In GPAW, we ran PBE calculations on 9 crystals that contain oxygen. The table holds the resulting band gap and effective electron mass. The structures used here come from an earlier relaxation with PBEsol, not with the method of the present calculations.

```
crystal    structure  band gap (eV)  electron mass (mₑ)
ZnO         wurtzite           0.79               0.146
Sr2GaSbO6      Fm-3m           1.12               0.197
Sc2AlBiO6         Cm           1.82               1.065
SnO2          P3_121           1.83               0.319
In2SiGeO7         Cm           2.57               0.302
La2YAl3O9       Cmmm           3.30               0.526
BaSrZr2O6       Amm2           3.30               0.526
ZrHfSi2O8        I-4           4.39               8.049
NaLi3C2O6       C2/m           4.42               0.807
```

On the whole, the band gap rises with the effective electron mass: where the effective electron mass is larger, the band gap is mostly larger too. Sc2AlBiO6 and La2YAl3O9 go against this tendency. The effective electron mass is 1.065 mₑ for Sc2AlBiO6 and 0.526 mₑ for La2YAl3O9, so it is larger for Sc2AlBiO6, but the band gap of Sc2AlBiO6 is smaller: 1.82 eV compared with 3.30 eV. The largest band gap in the table belongs to NaLi3C2O6 and the smallest band gap to ZnO. Keep in mind that these results do not show whether every crystal here can actually be made, and some are known only from calculations.